# Calculated outward shift of the neighbours, maximum shift of a host atom and density of states near the Fermi level for hafnium vacancies

Take 9 hafnium vacancies. Their outward shift of the neighbours, maximum shift of a host atom and density of states near the Fermi level were worked out with PBEsol in VASP 6.6.1, and that is what the table shows.

| crystal | crystal structure | defect | mean outward shift of neighbours (Å) | max. shift of a host atom (Å) | DOS within 0.4 eV of the Fermi level (states/eV per atom) |
|---|---|---|---|---|---|
| HfTaSi2 | R-3m | Hf vacancy, cell of 27 atoms | −0.44 | 0.6 | 0.55 |
| Hf8N5 | P-4m2 | Hf vacancy (site 4 of 4), cell of 25 atoms | 0.03 | 0.1 | 0.48 |
| ZrHf2TiSi8 | C222 | Hf vacancy, cell of 23 atoms | −0.07 | 0.2 | 0.43 |
| HfAl2 | P6_3/mmc | Hf vacancy, cell of 35 atoms | 0.01 | 0.1 | 0.36 |
| Hf2Si2PI | P4mm | Hf vacancy (next to 4 I and 4 Si), cell of 23 atoms | −0.05 | 0.2 | 0.32 |
| ZrHf2TiN4 | R3m | Hf vacancy (site 1 of 2), cell of 31 atoms | 0.08 | 0.1 | 0.30 |
| ZrHfC2 | R-3m | Hf vacancy, cell of 27 atoms | 0.12 | 0.1 | 0.30 |
| ZrHf6InN8 | Fm-3m | Hf vacancy, cell of 31 atoms | 0.07 | 0.1 | 0.25 |
| ZrHf7C4N4 | Fmm2 | Hf vacancy (site 4 of 5), cell of 31 atoms | 0.11 | 0.1 | 0.16 |

On the whole, the higher the density of states near the Fermi level, the smaller the outward shift of the neighbours, as a rule rather than without fail. The tendency does not hold for every pair. The Hf vacancy in Hf8N5 has the higher density of states near the Fermi level (0.48 states/eV per atom against 0.32 states/eV per atom for the Hf vacancy in Hf2Si2PI), yet its outward shift of the neighbours of 0.03 Å is larger than that of the Hf vacancy in Hf2Si2PI, at −0.05 Å. If you run down the column, the Hf vacancy in HfTaSi2 has the highest density of states near the Fermi level at 0.55 states/eV per atom, and the Hf vacancy in ZrHf7C4N4 has the lowest at 0.16 states/eV per atom.